Crystals that contain niobium: computed density and Young's modulus

Collected here are the density and Young's modulus of 10 crystals that contain niobium, as obtained from SevenNet-0 calculations in SevenNet 0.13.0.

```
crystal,structure,density (g/cm³),Young's modulus (GPa)
NbPO4,Cmcm,4.494,150
TiNbSiGe,Pm,6.319,130
NbV5Ni2,P-4m2,7.140,136
Nb2Al5Cu2Rh5,P4mm,8.123,92
Nb2CO,P-6m2,7.756,198
BaSrTiNbO6,Pmmm,5.726,203
ScNbO4,Cmmm,4.528,199
NbSi7C8,Cm,3.664,255
YScTaNbO8,P2,5.859,130
Sc2TaNbO8,C2,5.950,138
```

Where the Young's modulus is higher, the density is mostly lower. An exception to the tendency is found in Nb2CO and YScTaNbO8, where the Young's modulus is higher for Nb2CO (198 GPa versus 130 GPa) while the density of Nb2CO is higher (7.756 g/cm³ versus 5.859 g/cm³). Among these crystals, the highest Young's modulus belongs to NbSi7C8 (255 GPa) and the lowest Young's modulus to Nb2Al5Cu2Rh5 (92 GPa). Whether all of these crystals can actually be made is not shown by calculations of this kind, and some of them exist only on paper.